What follows is a table of 12 crystals of space group I-4m2 that contain silver. The formation energy and lattice parameter a given for each were calculated in VASP with PBE.

| crystal | formation energy (eV/atom) | a (Å) |
|---|---|---|
| NbAlAgRu | 0.00 | 3.83 |
| TaAlAgRu | 0.02 | 3.84 |
| TiAgRu2 | 0.08 | 3.89 |
| TiGa2Ag | -0.16 | 3.91 |
| TiAl2Ag | -0.16 | 3.93 |
| TiCu2Ag | 0.06 | 3.98 |
| CeCuAgGe2 | -0.41 | 4.23 |
| SmGa3Ag | -0.44 | 4.34 |
| BaAgRhAs2 | -0.51 | 4.42 |
| TiAg2PbO4 | -1.19 | 4.48 |
| LuAgSO | -1.53 | 5.13 |
| YAgSO | -1.54 | 5.22 |

As a broad tendency, the crystals with the higher formation energy are those with the smaller lattice parameter a, but the tendency admits exceptions. One departure from the rule is found in TiAgRu2, whose formation energy of 0.08 eV/atom is higher than the 0.00 eV/atom of NbAlAgRu, while its lattice parameter a of 3.89 Å is larger than the 3.83 Å of NbAlAgRu.